The table below holds elastic constant C12, lattice parameter a and elastic constant C11 for 11 crystals of the CsCl type. All values were calculated with optB88-vdW using SIESTA.

```
crystal,C12 (GPa),a (Å),C11 (GPa)
LaCd,49,3.900,61.3
LaIn,47,3.959,61.4
LaAg,56,3.796,74.7
MgAg,55,3.322,84.9
AlCu,127,3.006,90.5
NiSn,106,3.197,157.8
TiPt,209,3.178,177.3
ZnNi,168,2.877,178.9
AlCo,130,2.863,268.8
AlRu,141,3.021,303.9
TiRu,122,3.084,419.1
```

Range of lattice parameter a: from 2.863 Å for AlCo to 3.959 Å for LaIn. Where the lattice parameter a is larger, the elastic constant C12 is mostly lower.

TiPt vs AlCu: the lattice parameter a of TiPt is larger (3.178 Å vs 3.006 Å), its elastic constant C12 higher (209 GPa vs 127 GPa). Contrary to the trend. The lattice parameter a of NiSn (3.197 Å) is close to that of TiPt (3.178 Å), but their elastic constant C12 values are 106 GPa and 209 GPa.